## The band gaps of crystals of two elements

Calculations with LDA, carried out in CP2K 2026.2, provide the band gaps of the 8 crystals of two elements listed in the table below. Prior to these calculations, the crystal structures were relaxed with r2SCAN. Whereas the other quantities were calculated, the mean atomic mass is fixed by the chemical formula.

```
crystal            mean atomic mass (u)  band gap (eV)
AlN (zinc blende)                    20            3.2
Na3Bi (P6_3/mmc)                     69            0.0
V2O5 (Pmmn)                          26            1.6
MgZn2 (C2/c)                         52            0.0
KHg2 (Imma)                         147            0.0
GeC5 (P3m1)                          22            1.1
NiCu6 (C2/m)                         63            0.0
Si11Ge (P3m1)                        32            0.4
```

In most cases, a higher mean atomic mass is accompanied by a smaller band gap. Compared with GeC5, V2O5 has the higher mean atomic mass (26 u against 22 u) and nevertheless the larger band gap (1.6 eV against 1.1 eV), contrary to the tendency.

With LDA, calculated band gaps tend to fall below the measured ones.